For each of 8 point defects in crystals that contain potassium, defect formation energy and maximum gap near the Fermi level are given. These were obtained with PBEsol, run in GPAW 26.7.0.

\begin{tabular}{lrrrr}
\hline
crystal & crystal structure & defect & defect formation energy (eV) & max. gap near the Fermi level (eV) \\
\hline
K2AlF5 & P4/mmm & K interstitial, cell of 33 atoms & 1.370 & 6.205 \\
RbKAl2F8 & Cmmm & F vacancy (site 3 of 3), cell of 23 atoms & 6.540 & 4.898 \\
KNaI2 & R-3m & K-on-Na antisite, cell of 28 atoms & -0.358 & 3.749 \\
K2BrCl & P4/mmm & Br vacancy, cell of 31 atoms & 4.208 & 3.567 \\
KTaO3 & cubic perovskite & Ta vacancy, cell of 34 atoms & 18.658 & 2.694 \\
K2Se & I4/mmm & Se vacancy, +1.5\% biaxial strain in the (001) plane, cell of 23 atoms & 0.521 & 1.408 \\
K6MnSe4 & P6\_3mc & Se vacancy (7-fold site), cell of 43 atoms & 4.012 & 0.817 \\
K2Ag2TeSe & P4mm & Ag interstitial, cell of 25 atoms & 1.697 & 0.663 \\
\hline
\end{tabular}

The defect formation energy ranges from -0.358 eV for the K-on-Na antisite in KNaI2 to 18.658 eV for the Ta vacancy in KTaO3. In this table, the defect formation energy does not follow the maximum gap near the Fermi level in any clear way.

The defects are neutral. Their energies are for atoms exchanged with the pure elements.